We consider 13 crystals of two elements. Their minimum optical phonon frequency, mean nearest-neighbour distance and maximum zone-centre phonon frequency without LO shift were computed in GPAW at the r2SCAN level and are listed below.

| crystal | structure | min. optical phonon at Γ (cm⁻¹) | mean nearest-neighbour distance (Å) | max. phonon at Γ, no LO shift (cm⁻¹) |
|---|---|---|---|---|
| YGa3 | Cu3Au type | 88 | 2.998 | 212.33 |
| WAs | I4_1md | 97 | 2.555 | 281.07 |
| Si3Ge | P2/m | 88 | 2.367 | 503.15 |
| NaPb3 | Cu3Au type | 36 | 3.455 | 139.36 |
| Ge3Sn | P-4m2 | 67 | 2.528 | 264.59 |
| HfS | WC type | 302 | 2.608 | 317.33 |
| NbAl3 | Cmmm | 47 | 2.730 | 362.33 |
| MoP | NiAs type | 167 | 2.459 | 456.64 |
| Si7Sn | P-4m2 | 84 | 2.398 | 493.99 |
| AlIr3 | Cu3Au type | 96 | 2.712 | 261.58 |
| YCd3 | Fm-3m | 96 | 3.081 | 158.77 |
| PtRu | R-3m | 116 | 2.731 | 208.37 |
| NbAs | I4_1md | 148 | 2.623 | 267.96 |

The mean nearest-neighbour distance and the maximum zone-centre phonon frequency without LO shift tend to move in opposite directions. Where the mean nearest-neighbour distance is larger, the maximum zone-centre phonon frequency without LO shift is mostly lower. NbAl3 is an exception. Its mean nearest-neighbour distance is larger than that of Ge3Sn (2.730 Å against 2.528 Å). Yet its maximum zone-centre phonon frequency without LO shift, 362.33 cm⁻¹, is higher than that of Ge3Sn, 264.59 cm⁻¹. The crystals NbAl3 and PtRu have almost equal mean nearest-neighbour distance (2.730 Å and 2.731 Å). Yet their maximum zone-centre phonon frequency without LO shift is clearly different (362.33 cm⁻¹ and 208.37 cm⁻¹).